We ran r2SCAN calculations in VASP 6.6.1 for 12 crystals that contain lithium. The table shows the resulting density and mean nearest-neighbour distance.

| crystal | structure | density (g/cm³) | mean nearest-neighbour distance (Å) |
|---|---|---|---|
| LiNO2 | Imm2 | 2.214 | 1.4965 |
| Li2O3 | Pn-3m | 2.377 | 1.9145 |
| Li2AsPS6 | Cm | 2.408 | 2.1620 |
| Li3VO4 | I-42m | 2.684 | 1.8106 |
| Li2Sn | antifluorite | 3.171 | 2.8250 |
| Cs2LiLuCl6 | Fm-3m | 3.895 | 2.8088 |
| LiCu | P4/mmm | 4.658 | 2.5206 |
| Cs2LiLaF6 | Fm-3m | 4.869 | 2.3698 |
| Li2SbAsO6 | R-3 | 4.880 | 1.8952 |
| Li2InCu | F-43m | 5.166 | 2.7175 |
| LiHfTiBiO6 | F-43m | 7.206 | 2.1134 |
| LiOsO3 | R-3c | 8.255 | 1.9082 |

LiOsO3 has the highest density in the table, with 8.255 g/cm³. LiNO2 has the lowest density, with 2.214 g/cm³. Density and mean nearest-neighbour distance seem unrelated in this set of crystals. Neither follows the other in a clear way.